### Change in volume per atom, distance to the site's neighbours and density of states near the Fermi level of point defects in crystals that contain aluminium: calculated values

The values in the table are the change in volume per atom, distance to the site's neighbours and density of states near the Fermi level of 8 point defects in crystals that contain aluminium, each calculated with LDA in Quantum ESPRESSO.

| crystal | crystal structure | defect | change in volume (%) | mean distance to neighbours (Å) | DOS within 0.4 eV of the Fermi level (states/eV per atom) |
|---|---|---|---|---|---|
| ZrHfAl | Ima2 | 12.5% W | -2.04 | 3.1457 | 0.89 |
| Al | I4/mmm | 6.25% Ir | -3.49 | 2.7503 | 0.40 |
| Al2Cu | I4/mcm | 25% Ir | 2.52 | 2.5278 | 0.37 |
| ZnAl2 | P-3m1 | 25% Ga, −3% biaxial strain in the (0001) plane | 0.68 | 2.7799 | 0.33 |
| NbAlRu2 | P4/mmm | 25% Ga | 0.14 | 2.6192 | 0.31 |
| Al2InAsN2 | I-4m2 | Fe-doped, cell of 30 atoms | -2.58 | 2.0200 | 0.28 |
| AlCuPt2 | P4/mmm | In-doped, cell of 32 atoms | 1.45 | 2.7270 | 0.21 |
| Al2Ga2AsN3 | Cm | 25% Pb | 5.16 | 2.3467 | 0.15 |

No crystal in the table exceeded the density of states near the Fermi level of ZrHfAl with 12.5% W, which came to 0.89 states/eV per atom, and none fell below the 0.15 states/eV per atom of Al2Ga2AsN3 with 25% Pb. The distance to the site's neighbours and the density of states near the Fermi level tended to go up together in this table. One exception was In-doped AlCuPt2 compared with Al2Cu with 25% Ir. Its distance to the site's neighbours was larger, at 2.7270 Å versus 2.5278 Å, but its density of states near the Fermi level, at 0.21 states/eV per atom, was lower than the 0.37 states/eV per atom of Al2Cu with 25% Ir.